Computed density and mean nearest-neighbour distance of crystals that contain tungsten

Calculations with rev-vdW-DF2 in VASP give the density and mean nearest-neighbour distance of 12 crystals that contain tungsten. The table collects the results.

```
crystal	structure	density (g/cm³)	mean nearest-neighbour distance (Å)
Au2WS4	Ima2	7.41	2.27
WS2	CdI2 type	7.70	2.43
PdWSeS3	P3m1	6.76	2.43
TiW2SnS8	P-6m2	5.69	2.47
W4TeSe3S4	Pm	8.56	2.48
WMoTe2S2	Cm	7.47	2.51
HfWTeS3	P3m1	7.70	2.54
Ti2W2TeSe7	P3m1	7.27	2.57
WMoTe2S2	P-6m2	7.78	2.58
WPI	P-6m2	9.29	2.63
WAsBr	P-6m2	9.45	2.64
WMoTe4	C2/m	8.61	2.73
```

A trend is visible. Crystals with a larger mean nearest-neighbour distance mostly show a higher density. Compare Ti2W2TeSe7 and WS2. The mean nearest-neighbour distance of Ti2W2TeSe7 is larger, at 2.57 Å against 2.43 Å. Yet its density is lower: 7.27 g/cm³ against 7.70 g/cm³. The mean density is 7.38 g/cm³ among the 8 crystals that contain sulfur. It is 8.65 g/cm³ among all other entries. Compare TiW2SnS8 and W4TeSe3S4. Their mean nearest-neighbour distance is nearly the same, 2.47 Å and 2.48 Å. Their density, however, differs clearly: 5.69 g/cm³ and 8.56 g/cm³.